## Table of distance to the site's neighbours and change in volume per atom for point defects in crystals that contain hafnium

I ran PBE+D3(BJ) calculations in VASP 6.6.1 for 10 point defects in crystals that contain hafnium. The table gives their distance to the site's neighbours and change in volume per atom.

| crystal | crystal structure | defect | mean distance to neighbours (Å) | change in volume (%) |
|---|---|---|---|---|
| Hf4Te3Se3S2 | P3m1 | P-doped, cell of 36 atoms | 2.51 | -0.841 |
| Zr2Hf3Te5S5 | P3m1 | 16.7% Sc | 2.53 | -0.081 |
| HfTiS4 | P-3m1 | 25% Sb | 2.57 | 1.664 |
| HfTiSe2S2 | P-3m1 | Nb-doped, cell of 24 atoms | 2.60 | -2.335 |
| HfSnSe2S2 | P3m1 | Zr-doped, cell of 24 atoms | 2.65 | 0.205 |
| Hf2SnS6 | P-3m1 | Cl-doped, cell of 36 atoms | 2.65 | -0.252 |
| HfSeS | Pm | 12.5% As | 2.68 | -0.869 |
| HfTe2 | CdI2 type | Cl-doped, cell of 27 atoms | 2.68 | -0.319 |
| Hf3Se2S4 | Cm | As-doped, cell of 27 atoms | 2.69 | -0.995 |
| ZrHf3Se8 | P-3m1 | 4.17% I | 2.98 | 1.043 |

Knowing the distance to the site's neighbours of a crystal here tells you little about its change in volume per atom.